Here we compare 8 crystals of space group C222 that contain silver by their bulk modulus and lattice parameter b. Every value comes from a MACE-MPA-0 calculation in MACE 0.3.16.

```
crystal	bulk modulus (GPa)	b (Å)
AgAuBi8	50	13.12
In8AgAu	40	12.10
AgPdSn8	49	11.87
CoAgSn8	52	11.58
Al8CuAg3	86	8.90
Al8Cu3Ag	98	8.65
Al8Cu2AgPt	114	8.65
Al8NiAgIr2	134	8.46
```

Crystals with a higher bulk modulus mostly have a smaller lattice parameter b. With a bulk modulus of 50 GPa, AgAuBi8 outranks In8AgAu at 40 GPa. Its lattice parameter b, however, comes out larger: 13.12 Å for AgAuBi8 against 12.10 Å for In8AgAu. The highest bulk modulus belongs to Al8NiAgIr2 (134 GPa) and the lowest to In8AgAu (40 GPa). The mean bulk modulus reaches 108 GPa in the 4 crystals that contain aluminium and 48 GPa in the remaining crystals.